A table of minimum direct gap and volume per atom for crystals that contain sulfur

Here we look at 10 crystals that contain sulfur. For each one, the table gives the minimum direct gap and volume per atom as calculated with LDA using VASP 6.6.1.

| crystal | structure | minimum direct gap (eV) | volume per atom (Å³) |
|---|---|---|---|
| Cd5Te4S | R3m | 0.201 | 31.192 |
| Pb4Te2SeS | C2/m | 0.323 | 29.284 |
| Mg6Te4SeS | P3 | 1.919 | 29.226 |
| Mg6Te2SeS3 | P31m | 1.897 | 25.655 |
| Cd2SeS | R3m | 0.542 | 25.650 |
| HfSnSe2S2 | P3m1 | 1.097 | 22.746 |
| Sn2SeS3 | Pm | 0.984 | 22.570 |
| SrAu2S4 | I4_1/a | 0.958 | 21.396 |
| Ga2SiS | I-42d | 1.428 | 20.760 |
| Ag2S | Cmcm | 0.804 | 18.265 |

Looking down the column, Cd5Te4S has the largest volume per atom in the table (31.192 Å³), while Ag2S has the smallest (18.265 Å³). A first guess might be that volume per atom and minimum direct gap go together, but in this table they show no clear relation. Look at Pb4Te2SeS next to Mg6Te4SeS. Both have about the same volume per atom (29.284 Å³ against 29.226 Å³), but the minimum direct gap is 0.323 eV for Pb4Te2SeS and 1.919 eV for Mg6Te4SeS. Here is another way to group the data. Taking only the 4 crystals that contain tellurium, the mean volume per atom is 28.839 Å³. All the others give 21.898 Å³.

With LDA, volumes are usually a little smaller than measured ones, so the densities are a little too high.